# Elastic constant C12, elastic constant C13 and lattice parameter c computed for crystals of space group P-4m2 that contain palladium

Using SevenNet 0.13.0 at the SevenNet-l3i5 level, we obtain the elastic constant C12, elastic constant C13 and lattice parameter c for 9 crystals of space group P-4m2 that contain palladium. The table below summarizes them.

```
crystal     C12 (GPa)  C13 (GPa)  c (Å)
Mn2AgPdAs2     114.53       59.3   6.63
Fe3Pd3Pt2      183.41      106.0   7.89
FeCoNi3Pd3      93.17      108.7   7.14
Mg3Ni8Pd        88.49      109.7   6.80
VFeNi3Pd3      128.99      129.7   7.31
NiPd2SiGe2     173.14      141.2   8.14
TiFeNi3Pd3     152.06      151.3   7.41
MnCoNi3Pd3     146.01      154.0   7.38
CoNi3PdPt3     215.96      214.8   7.35
```

For the lattice parameter c, NiPd2SiGe2 marks the upper end of the table at 8.14 Å, and Mn2AgPdAs2 marks the lower end at 6.63 Å. On the whole, the elastic constant C12 grows with the lattice parameter c, although the trend admits exceptions. Compare NiPd2SiGe2 with CoNi3PdPt3. The lattice parameter c of NiPd2SiGe2 is larger (8.14 Å against 7.35 Å), while its elastic constant C12 is lower (173.14 GPa against 215.96 GPa). Consider MnCoNi3Pd3 and CoNi3PdPt3. Their lattice parameter c nearly coincides at 7.38 Å and 7.35 Å, while the elastic constant C12 takes the distinct values 146.01 GPa and 215.96 GPa.